This exercise uses calculated data for 13 crystals that contain ruthenium. The table gives densities of states near the Fermi level, obtained with LAK in VASP. All crystal structures had been optimized with r2SCAN before the calculations. The calculations do not produce the mean atomic mass. That value is fixed by the composition of each crystal.

| crystal | mean atomic mass (u) | DOS within 0.2 eV of the Fermi level (states/eV per atom) |
|---|---|---|
| Sr2TiRuO6 (P4/mmm) | 42 | 0.134 |
| Sr2NbRuO6 (P4/mmm) | 47 | 0.190 |
| Ba2NbRuO6 (P4/mmm) | 56 | 0.195 |
| KLaRu2O6 (Imm2) | 48 | 0.261 |
| Zr2RuN3 (P-3m1) | 54 | 0.342 |
| ZrNiRuSi2 (I-4m2) | 61 | 0.420 |
| IrRuO4 (Cmmm) | 60 | 0.431 |
| RuO2 (rutile) | 44 | 0.444 |
| Al5RuW2 (P4/mmm) | 75 | 0.506 |
| TiAl2RuW (I4mm) | 77 | 0.627 |
| RuRe3 (Imm2) | 165 | 0.630 |
| RuWN (P4/nmm) | 100 | 0.683 |
| NbRu6Mo (P4/mmm) | 99 | 0.976 |

Next we compare the mean atomic mass with the density of states near the Fermi level. Crystals with a higher mean atomic mass mostly have a higher density of states near the Fermi level as well. Ba2NbRuO6 and RuO2 run against this tendency. Although Ba2NbRuO6 has the higher mean atomic mass (56 u, compared with 44 u for RuO2), its density of states near the Fermi level of 0.195 states/eV per atom is lower than the 0.444 states/eV per atom of RuO2. Some crystals here contain oxygen, namely 6 of them. Their density of states near the Fermi level averages 0.276 states/eV per atom. The rest average 0.598 states/eV per atom. The density of states near the Fermi level ranges from 0.134 states/eV per atom for Sr2TiRuO6 to 0.976 states/eV per atom for NbRu6Mo. So NbRu6Mo has the highest value, and Sr2TiRuO6 has the lowest.